## Calculated minimum optical phonon frequency and entropy at 298 K for crystals of space group R3m that contain phosphorus

The table below lists the minimum optical phonon frequency and entropy at 298 K of 14 crystals of space group R3m that contain phosphorus, all calculated with PBEsol in VASP 6.6.1.

| crystal | min. optical phonon at Γ (cm⁻¹) | entropy at 298 K (J/(K·mol of atoms)) |
|---|---|---|
| AlBP2 | 128.4 | 16.4 |
| InBPN | 140.0 | 16.7 |
| Ga2PN | 95.3 | 22.8 |
| InBP2 | 81.1 | 23.2 |
| Al3InP4 | 54.8 | 23.8 |
| Al4SbP3 | 51.8 | 26.1 |
| Al4SbAs2P | 47.0 | 27.4 |
| GaInP2 | 62.8 | 29.3 |
| Al4Sb3P | 42.0 | 30.4 |
| ScGaAsP | 45.0 | 32.1 |
| In4AsP3 | 39.9 | 33.8 |
| In2AsP | 46.3 | 35.4 |
| GaTlAsP | 43.6 | 35.8 |
| GaIn3As3P | 37.3 | 36.2 |

The highest minimum optical phonon frequency belongs to InBPN (140.0 cm⁻¹). The lowest minimum optical phonon frequency belongs to GaIn3As3P (37.3 cm⁻¹). As a rule of thumb for this table, the minimum optical phonon frequency is lower in crystals whose entropy at 298 K is higher. In2AsP and Al4Sb3P go against this. Although In2AsP has the higher entropy at 298 K of the two, 35.4 J/(K·mol of atoms) against 30.4 J/(K·mol of atoms), its minimum optical phonon frequency is higher, 46.3 cm⁻¹ against 42.0 cm⁻¹. Whether all of these crystals can be made is not something these calculations can answer, and some of them have so far only been described on paper.